Computed band gaps for crystals of space group I-4 that contain selenium

We calculated the band gaps of 12 crystals of space group I-4 that contain selenium with PBE, using GPAW, and collected the results in the table. The structures themselves were relaxed with PBEsol, not with the method used for the values. You can get the mean atomic mass from the formula alone, without any calculation of the crystal. Calculations like these do not tell us whether all of these crystals can be made. Some of them exist only on paper.

```
crystal	mean atomic mass (u)	band gap (eV)
BaLiAgGeSe4	80	0.640
LiIn2AuSe4	94	0.390
BeSe4S	59	0.000
ZnCu2SiSe4	67	0.687
CaMgTe2Se8	79	0.000
GaCu2BiSe4	90	0.726
AlInAg2Se4	84	0.537
ZnIn2Se4	87	1.025
CdGePbSe4	101	1.306
GaInCu2Se4	78	0.000
Li2AlInSe4	59	2.265
LiLaW2Se8	95	0.406
```

Sorting by mean atomic mass does not sort the crystals by band gap in any clear way, so the two seem unrelated in this table.